## Films that contain aluminium: surface energy and minimum direct gap

Here we compare 10 films that contain aluminium. We calculate their surface energy and minimum direct gap with PBEsol, using VASP 6.6.1.

\begin{tabular}{lrrrr}
\hline
crystal & crystal structure & film & surface energy (J/m²) & minimum direct gap (eV) \\
\hline
AlAuTe2(11-20) & P3m1 & 8.8 Å & 0.0 & 1.14 \\
TiAlBi2O6(11-20) & R-3 & 11.1 Å & 0.6 & 1.05 \\
AlInAsP(11-20) & R3m & 16.3 Å & 0.6 & 1.12 \\
AlIn4As3P2(100) & I-4m2 & 8.4 Å & 0.6 & 1.12 \\
AlGa2As2P(010) & Imm2 & 17.8 Å & 0.7 & 1.39 \\
Ga3AlAs4(11-20) & R3m & 10.0 Å & 0.7 & 1.00 \\
AlGa2As3(010) & Cm & 12.1 Å & 0.8 & 1.12 \\
AlIn2P3(11-20) & P3m1 & 6.1 Å & 0.8 & 0.74 \\
Sc4AlN5(110) & I4/m & 19.6 Å & 2.2 & 0.47 \\
Sc2AlN3(010) & C2/c & 13.9 Å & 2.7 & 0.70 \\
\hline
\end{tabular}

The surface energy and the minimum direct gap mostly move in opposite directions in this table. Compare AlGa2As2P(010) and TiAlBi2O6(11-20). The surface energy of AlGa2As2P(010) is higher, 0.7 J/m² against 0.6 J/m², but its minimum direct gap is larger: 1.39 eV against 1.05 eV. Splitting the table, we find a mean minimum direct gap of 1.15 eV among the 5 crystals that contain arsenic and 0.82 eV among the remaining ones.